# Densities of states near the Fermi level for a set of crystals of three elements

Listed are 17 crystals of three elements together with their densities of states near the Fermi level. The numbers come from calculations with TPSS, run in VASP. Be aware that the structures were not relaxed with the same method. The relaxation was done earlier with r2SCAN. No calculation is behind the mean atomic mass. It is fixed by the composition given in the formula.

```
crystal            mean atomic mass (u)  DOS within 0.2 eV of the Fermi level (states/eV per atom)
ZrMoSi (P-62m)                       72                                                      1.061
NbHN (Pmn2_1)                        36                                                      0.711
PdMoGe (P4/nmm)                      92                                                      0.632
TiMoN2 (P-6m2)                       43                                                      0.507
Zr2InN (P6_3/mmc)                    78                                                      0.413
CuPd2Sn (Heusler)                    99                                                      0.390
NbNCl (Pmn2_1)                       47                                                      0.371
HfMo3N4 (P-3m1)                      65                                                      0.368
LaNiO3 (R-3c)                        49                                                      0.324
AlAgAu (R3m)                        111                                                      0.279
PdPtSi2 (Pmn2_1)                     89                                                      0.268
ZrReSi (P-62m)                      102                                                      0.265
LaIr3Si2 (P6/mmm)                   129                                                      0.241
HfW2Si6 (C2/m)                       79                                                      0.218
YAgSi (P-62m)                        75                                                      0.160
HfTi3C4 (C2/m)                       46                                                      0.145
LiInO2 (P4/mmm)                      38                                                      0.083
```

The density of states near the Fermi level spans a range from 0.083 states/eV per atom for LiInO2 up to 1.061 states/eV per atom for ZrMoSi, which mark the lowest and highest values in the set. There is no clear trend linking the density of states near the Fermi level to the mean atomic mass in this set.